The table below lists the electron affinity, ionisation energy and band gap of 6 films with (101) faces, all calculated with PBE0@PBE in GPAW. The crystal structures were relaxed beforehand with a different method, PBEsol.

```json
[
  {"crystal": "SrCaF4(101)", "crystal structure": "P4/mmm", "film": "12.9 Å", "electron affinity (eV)": 0.727, "ionisation energy (eV)": 9.957, "band gap (eV)": 9.2},
  {"crystal": "HfO2(101)", "crystal structure": "P4_2/nmc", "film": "8.8 Å", "electron affinity (eV)": 1.467, "ionisation energy (eV)": 8.352, "band gap (eV)": 6.9},
  {"crystal": "Zr4HfO10(101)", "crystal structure": "I4/m", "film": "8.5 Å", "electron affinity (eV)": 1.401, "ionisation energy (eV)": 7.916, "band gap (eV)": 6.5},
  {"crystal": "Bi2SeO2(101)", "crystal structure": "I4/mmm", "film": "11.1 Å", "electron affinity (eV)": 2.730, "ionisation energy (eV)": 5.498, "band gap (eV)": 2.8},
  {"crystal": "NaInTe2(101)", "crystal structure": "I4/mcm", "film": "8.1 Å", "electron affinity (eV)": 3.320, "ionisation energy (eV)": 5.756, "band gap (eV)": 2.4},
  {"crystal": "Ca4SiGe(101)", "crystal structure": "P4/mmm", "film": "12.3 Å", "electron affinity (eV)": 1.590, "ionisation energy (eV)": 3.439, "band gap (eV)": 1.8}
]
```

Among the crystals in the table, NaInTe2(101) has the largest electron affinity, at 3.320 eV, and SrCaF4(101) the smallest, at 0.727 eV. In general, the electron affinity is smaller where the band gap is larger, with some exceptions. A case that does not fit is that of HfO2(101) and Zr4HfO10(101). The band gap is 6.9 eV for HfO2(101) and 6.5 eV for Zr4HfO10(101), and the electron affinity is 1.467 eV and 1.401 eV, so the crystal with the larger band gap here has the larger electron affinity.